## Calculated defect formation energy and outward shift of the neighbours for point defects in crystals that contain selenium

The table below lists the defect formation energy and outward shift of the neighbours of 8 point defects in crystals that contain selenium, calculated with PET-OMat-S+D3(BJ) in UPET.

| crystal | crystal structure | defect | defect formation energy (eV) | mean outward shift of neighbours (Å) |
|---|---|---|---|---|
| SnSe2 | P6_3mc | Se vacancy (site 1 of 2), −3% biaxial strain in the (0001) plane, cell of 23 atoms | 1.382 | -0.01 |
| Sb2TeSeS | R3m | Se vacancy, cell of 34 atoms | 1.740 | -0.19 |
| Sn3SeS5 | P3m1 | S vacancy (site 5 of 5), cell of 35 atoms | 1.854 | 0.02 |
| MgCd2Te2Se | P3m1 | Te vacancy (next to 4 Cd), cell of 23 atoms | 2.382 | -0.19 |
| Mg3Zn3Se5O | R3 | Zn vacancy (site 2 of 3), cell of 23 atoms | 3.091 | 0.41 |
| Zn2Cd2SeS3 | P3m1 | Se vacancy, cell of 31 atoms | 3.689 | -0.26 |
| ZrHf3Se8 | P2/m | Se vacancy (site 4 of 4), cell of 23 atoms | 3.690 | 0.05 |
| WMo3Se2S6 | P-6m2 | Mo vacancy (site 1 of 2), cell of 35 atoms | 6.260 | 0.01 |

At 0.41 Å, the outward shift of the neighbours of the Zn vacancy in Mg3Zn3Se5O is the largest listed, whereas that of the Se vacancy in Zn2Cd2SeS3, at -0.26 Å, is the smallest. Across these crystals, knowing the outward shift of the neighbours says little about the defect formation energy. Defects here carry no charge, and their energies are taken relative to the pure elements with which atoms are exchanged.